**Calculated minimum optical phonon frequency, Poisson's ratio, longitudinal speed of sound and maximum zone-centre phonon frequency without LO shift of crystals of space group Cm**

Each row of the table is one of 12 crystals of space group Cm. The columns give the minimum optical phonon frequency, Poisson's ratio, longitudinal speed of sound and maximum zone-centre phonon frequency without LO shift. These are results of PET-OMAD-S calculations in UPET.

| crystal | min. optical phonon at Γ (cm⁻¹) | Poisson's ratio | longitudinal speed of sound (km/s) | max. phonon at Γ, no LO shift (cm⁻¹) |
|---|---|---|---|---|
| Nb2As3P | 125.35 | 0.262 | 5.7 | 335 |
| TiWN | 119.39 | 0.295 | 6.1 | 641 |
| Si3GeSnC3 | 114.39 | 0.236 | 7.5 | 755 |
| Nb3AsP2 | 111.38 | 0.279 | 6.3 | 393 |
| Al3Ga3InN7 | 97.68 | 0.277 | 7.6 | 746 |
| Al6As5P | 69.04 | 0.275 | 5.8 | 402 |
| NbSi3Ge2C2 | 63.75 | 0.265 | 6.8 | 937 |
| Al6SbAs3P2 | 57.53 | 0.275 | 5.8 | 418 |
| AlGa3SbAs3 | 53.86 | 0.257 | 4.6 | 335 |
| Cu2HgSnTeSeS2 | 34.59 | 0.359 | 3.7 | 293 |
| Ga2CdSnSb4 | 30.59 | 0.289 | 3.5 | 204 |
| In3SbTe5Se | 28.90 | 0.367 | 2.7 | 169 |

The maximum zone-centre phonon frequency without LO shift and the longitudinal speed of sound tend to rise together. There may be exceptions. The tendency does not hold for NbSi3Ge2C2 and Al3Ga3InN7. The maximum zone-centre phonon frequency without LO shift of NbSi3Ge2C2 is 937 cm⁻¹, that of Al3Ga3InN7 is 746 cm⁻¹. The longitudinal speed of sound of NbSi3Ge2C2 is 6.8 km/s, that of Al3Ga3InN7 is 7.6 km/s, so it is lower for NbSi3Ge2C2.

Compare Al6SbAs3P2 with Nb3AsP2. The maximum zone-centre phonon frequency without LO shift is 418 cm⁻¹ for Al6SbAs3P2 and 393 cm⁻¹ for Nb3AsP2. Al6SbAs3P2 thus has the higher maximum zone-centre phonon frequency without LO shift. Its longitudinal speed of sound is nevertheless lower, with 5.8 km/s versus 6.3 km/s. This is another exception. Group the crystals by whether they contain antimony. There are 4 that do, with a mean longitudinal speed of sound of 4.2 km/s. The others have a mean longitudinal speed of sound of 6.2 km/s. Al3Ga3InN7 has the highest longitudinal speed of sound, with 7.6 km/s. In3SbTe5Se has the lowest, with 2.7 km/s.